Numerical results for point defects in crystals that contain copper: maximum shift of a host atom and defect formation energy

Listed below are 19 point defects in crystals that contain copper with their maximum shift of a host atom and defect formation energy, calculated in SevenNet at the SevenNet-l3i5 level.

| crystal | crystal structure | defect | max. shift of a host atom (Å) | defect formation energy (eV) |
|---|---|---|---|---|
| GaCuSeS | Cc | S vacancy, +0.75% biaxial strain in the (001) plane, cell of 31 atoms | 0.7 | 2.5 |
| MgCu2 | cubic Laves | Cu vacancy, cell of 23 atoms | 0.0 | 0.9 |
| AlCu | R-3m | Al-on-Cu antisite, cell of 36 atoms | 0.1 | -0.5 |
| GaInCu2O4 | P-3m1 | Cu vacancy, cell of 31 atoms | 0.2 | 0.7 |
| Cr2CuS4 | spinel | Cu vacancy, cell of 27 atoms | 0.1 | 1.3 |
| Li2CuS2 | P-4m2 | S vacancy, −1.5% biaxial strain in the (001) plane, cell of 29 atoms | 0.6 | 0.3 |
| La2CuIr4Si3 | P-4m2 | O interstitial, cell of 31 atoms | 1.0 | -1.7 |
| AlInCu2O4 | P-3m1 | Cu-on-In antisite, cell of 32 atoms | 0.1 | 2.2 |
| YCu4Au | F-43m | Au-on-Cu antisite, cell of 24 atoms | 0.1 | -0.3 |
| Ba2LuCu3O6 | P4/mmm | Cu vacancy (4-fold site), cell of 47 atoms | 0.1 | 0.6 |
| ZnCu2O4 | I4_1/amd | Cu-on-Zn antisite, cell of 28 atoms | 0.0 | 2.0 |
| TiCuW | P3m1 | Cu-on-W antisite, cell of 27 atoms | 0.2 | 0.1 |
| Cu3N | ReO3 type | N vacancy, cell of 31 atoms | 0.1 | 1.4 |
| Zn2NiCu | Pmmm | Cu-on-Ni antisite, cell of 32 atoms | 0.0 | 0.3 |
| GaCuO2 | P6_3/mmc | H interstitial, cell of 33 atoms | 0.2 | 0.7 |
| CsCu4S3 | P4/mmm | Cu vacancy, cell of 31 atoms | 0.2 | 0.3 |
| CuScO2 | P6_3/mmc | O vacancy, cell of 31 atoms | 0.3 | 5.4 |
| GaCuHg2Te4 | I-4 | Cu interstitial, cell of 33 atoms | 0.4 | 0.7 |
| Al4CoCu2Ir | Cmm2 | Al-on-Co antisite, cell of 32 atoms | 0.2 | 1.2 |

No consistent trend connects the defect formation energy with the maximum shift of a host atom here. The 6 crystals that contain oxygen have a mean defect formation energy of 1.9 eV, the others a mean of 0.5 eV. In the table, the defect formation energy of the O vacancy in CuScO2 (5.4 eV) is the highest, and that of the O interstitial in La2CuIr4Si3 (-1.7 eV) the lowest. The defects are neutral, and their energies are for atoms exchanged with the pure elements.